Here are 13 crystals that contain copper with their band gaps. The values come from HSEsol calculations run in the unnamed code. The crystal structures were relaxed with PBEsol beforehand. Mean atomic mass comes from the formula alone, not from the calculations.

```
crystal,structure,mean atomic mass (u),band gap (eV)
CuSnF6,P-1,37.0,4.192
Cs2NbCuSe4,Fddd,92.3,2.530
NaLiCu2O2,Immm,31.5,2.495
AlCuSe2,R-3m,62.1,1.804
LiCuB2C2,P-3m1,19.4,1.449
Cu4PbP10,R3m,51.4,0.926
Cu4SnP10,R3m,45.5,0.820
CuAu2,I4/mcm,152.5,0.000
CdCu2SnO4,P-3m1,52.8,0.000
Cu3O4,I4_1/amd,36.4,0.000
Ba2SmCu3O7,Pmmm,56.0,0.000
MgCuO2,Amm2,30.0,0.000
LiCuAu2Se2,P-6m2,103.7,0.000
```

The mean atomic mass hardly differs between CuSnF6 (37.0 u) and Cu3O4 (36.4 u), yet the band gap does: 4.192 eV against 0.000 eV. Band gap and mean atomic mass show no clear connection in this set of crystals.